Young's modulus, elastic constant C11 and elastic constant C13 for crystals that contain palladium

Below are the Young's modulus, elastic constant C11 and elastic constant C13 of 10 crystals that contain palladium. All values were calculated at the PET-OMat-S level with UPET.

```
crystal       structure  Young's modulus (GPa)  C11 (GPa)  C13 (GPa)
Co3Pd             P-3m1                  202.5     299.89      103.8
NiPd               P3m1                  176.8     279.16      114.8
CoNiPd2Ge2        P-6m2                  150.8     274.18      122.1
VPdSi             P-62m                  181.5     252.60      131.9
Ni5Pd3Si2Ge2       P3m1                   94.3     246.60      115.2
TiFePdSi2         I-4m2                  154.6     204.76      119.9
La2Al3Ga3Pd4     P6/mmm                  124.8     156.97       71.0
LaPd2Si3         P6/mmm                   97.2     153.52       65.7
InAuPd2            P3m1                   68.3     123.58      102.6
In4CuPd          P4/mmm                   57.8      90.07       48.9
```

On the whole, the Young's modulus follows the elastic constant C11: where the elastic constant C11 is higher, the Young's modulus is usually higher too. One departure from the trend: Ni5Pd3Si2Ge2 has a higher elastic constant C11 than La2Al3Ga3Pd4 (246.60 GPa versus 156.97 GPa), while its Young's modulus is lower (94.3 GPa versus 124.8 GPa). At the upper end of the Young's modulus values is Co3Pd with 202.5 GPa. At the lower end is In4CuPd with 57.8 GPa.

Calculations of this kind do not establish whether all of these crystals can actually be made, and some of them exist only on paper.